We calculate the distance to the site's neighbours, change in volume per atom, maximum gap near the Fermi level and substitution energy of 9 gallium-doped crystals with r2SCAN, using the unnamed plane-wave code, and collect the values in the table below.

```
crystal	crystal structure	defect	mean distance to neighbours (Å)	change in volume (%)	max. gap near the Fermi level (eV)	substitution energy (eV)
Cd4Te3Se	Pm	Ga-doped, cell of 32 atoms	2.7037	-0.168	0.544	1.2
CdSnP2	I-42d	Ga-doped, cell of 32 atoms	2.4011	-0.702	0.610	0.4
ZnCu2SiSe4	I-4	Ga-doped, cell of 32 atoms	2.5584	1.416	0.783	1.6
YScIn2N4	R-3m	Ga-doped, cell of 32 atoms	2.2446	-0.729	0.924	4.6
InAg2BSe4	I-4	Ga-doped, cell of 32 atoms	2.4450	-1.633	1.024	0.0
Mg2Zn4Te3S3	Cm	Ga-doped, cell of 36 atoms	2.5340	1.110	1.322	1.5
MgGeP2	Pna2_1	Ga-doped, cell of 32 atoms	2.3546	0.076	1.649	0.3
AlAgO2	R-3m	Ga-doped, cell of 28 atoms	1.9818	1.240	1.770	3.1
MgZnO2	P3m1	Ga-doped, cell of 32 atoms	1.8883	0.901	1.857	0.4
```

The distance to the site's neighbours and the maximum gap near the Fermi level largely run against each other: a larger distance to the site's neighbours usually comes with a smaller maximum gap near the Fermi level. Compared with Ga-doped CdSnP2, Ga-doped Mg2Zn4Te3S3 has a larger distance to the site's neighbours, 2.5340 Å against 2.4011 Å, but a maximum gap near the Fermi level that is larger, 1.322 eV against 0.610 eV. Although Ga-doped ZnCu2SiSe4 and Ga-doped Mg2Zn4Te3S3 share almost the same distance to the site's neighbours (2.5584 Å and 2.5340 Å), their maximum gap near the Fermi level is clearly different, 0.783 eV and 1.322 eV.

The defects are neutral, and their energies refer to atoms exchanged with the pure elements.